Table of density, volume per atom and net spin moment per atom for crystals that contain cobalt

The following table holds the density, volume per atom and net spin moment per atom of 8 crystals that contain cobalt. The values come from calculations in VASP with PBEsol.

| crystal | structure | density (g/cm³) | volume per atom (Å³) | net moment per atom (μB) |
|---|---|---|---|---|
| CoPd | Cmmm | 10.84 | 12.7 | 1.08 |
| Co3Pd | Pmmm | 10.15 | 11.6 | 1.37 |
| MnFeCo3Ni3 | R-3m | 9.09 | 10.6 | 1.40 |
| AlCo3 | Pmmn | 7.75 | 10.9 | 0.90 |
| Al4CoNi2Rh | Fmm2 | 6.67 | 12.0 | 0.06 |
| Al6Co2NiCuAg2 | Pmm2 | 6.50 | 13.1 | 0.06 |
| La4Mn3CoSi4 | Pmm2 | 6.33 | 19.5 | 0.33 |
| Co5N8 | F-43m | 5.53 | 9.4 | 0.08 |

Averaged over the 3 crystals that contain aluminium, the net spin moment per atom is 0.34 μB. For the remaining crystals it is 0.85 μB. As a tendency, the crystals with the higher densities also have the larger net spin moments per atom. The tendency does not hold for CoPd compared with MnFeCo3Ni3. Although the density of CoPd is higher, at 10.84 g/cm³ against 9.09 g/cm³, its net spin moment per atom of 1.08 μB is smaller than the 1.40 μB of MnFeCo3Ni3.